Crystals of space group Im-3m that contain sulfur compared by volume per atom and density

We calculate the volume per atom and density of 7 crystals of space group Im-3m that contain sulfur with PBE in VASP 6.6.1 and collect the values in the table below. The mean atomic mass does not come from the calculations. It follows from the formula.

```
crystal  volume per atom (Å³)  mean atomic mass (u)  density (g/cm³)
Cd4S                     25.6                    96            6.239
SnS4                     23.2                    49            3.533
As4S                     21.6                    66            5.098
SbS3                     20.8                    54            4.343
GeS3                     18.7                    42            3.750
Si3S                     16.1                    29            2.999
Be3AgS4                  14.3                    33            3.806
```

The table shows a tendency for the volume per atom to increase with the mean atomic mass. Compare As4S with SnS4: As4S has the higher mean atomic mass (66 u versus 49 u) but the smaller volume per atom (21.6 Å³ versus 23.2 Å³). The volume per atom ranges from 14.3 Å³ for Be3AgS4 to 25.6 Å³ for Cd4S.